# Surface energy and mean nearest-neighbour distance of films with (100) faces

The surface energy and mean nearest-neighbour distance shown for these 8 films with (100) faces are calculated values, obtained with PET-OMat-S in UPET 0.3.1.

| crystal | crystal structure | film | surface energy (J/m²) | mean nearest-neighbour distance (Å) |
|---|---|---|---|---|
| W3Mo2(100) | C2/m | 19.5 Å | 3.398 | 2.677 |
| Rh2Ru5(100) | C2/m | 13.2 Å | 2.599 | 2.609 |
| Zr2WSi2(100) | P4/mbm | 10.0 Å | 2.380 | 2.572 |
| Ni3Sn(100) | Pmmn | 8.4 Å | 1.395 | 2.560 |
| AlGa(100) | Aem2 | 18.3 Å | 0.621 | 2.523 |
| RhGe(100) | Pnma | 5.7 Å | 1.794 | 2.460 |
| AlGa2As3(100) | Imm2 | 4.0 Å | 0.492 | 2.425 |
| VO2(100) | rutile | 11.3 Å | 1.022 | 1.878 |

Sorting the table by surface energy reveals a broad trend: crystals with a higher surface energy mostly have a larger mean nearest-neighbour distance too. One pair that goes against it is RhGe(100) and Ni3Sn(100). Although RhGe(100) has the higher surface energy, 1.794 J/m² compared with 1.395 J/m², its mean nearest-neighbour distance of 2.460 Å is smaller than the 2.560 Å of Ni3Sn(100). Across the table, mean nearest-neighbour distances run from 1.878 Å for VO2(100) to 2.677 Å for W3Mo2(100).